## A table of density of states near the Fermi level and surface energy for films with (001) faces

Consider the 13 films with (001) faces in the table below, whose density of states near the Fermi level and surface energy have been obtained from PBEsol calculations run in VASP.

```
crystal       crystal structure    film  DOS within 0.2 eV of the Fermi level (states/eV per atom)  surface energy (J/m²)
La(001)                     fcc  15.3 Å                                                        1.6                    0.8
CoNi4(001)                 C2/m   5.2 Å                                                        1.5                    2.7
Co4Ni(001)                 Immm  18.3 Å                                                        1.2                    3.0
Mo(001)                     bcc   9.4 Å                                                        1.0                    3.5
Al5Co(001)                 P2/m   6.5 Å                                                        0.6                    1.1
MnSe(001)             rock salt  10.5 Å                                                        0.6                    0.4
TiIrSi2(001)             P2_1/m  12.0 Å                                                        0.6                    2.1
CuAsS(001)                 Pnma   8.0 Å                                                        0.5                    1.1
TaW6(001)                  C2/m  21.1 Å                                                        0.5                    4.1
NbC(001)              rock salt   8.9 Å                                                        0.4                    1.7
MgAl2Cu(001)               Cmcm  14.1 Å                                                        0.4                    1.6
MgAg2(001)                 Cmcm  11.9 Å                                                        0.3                    0.9
Ti2CN(001)                 Pmmn  12.0 Å                                                        0.3                    4.0
```

The surface energy ranges from 0.4 J/m² for MnSe(001) up to 4.1 J/m² for TaW6(001). No clear connection between the surface energy and the density of states near the Fermi level can be read from these values.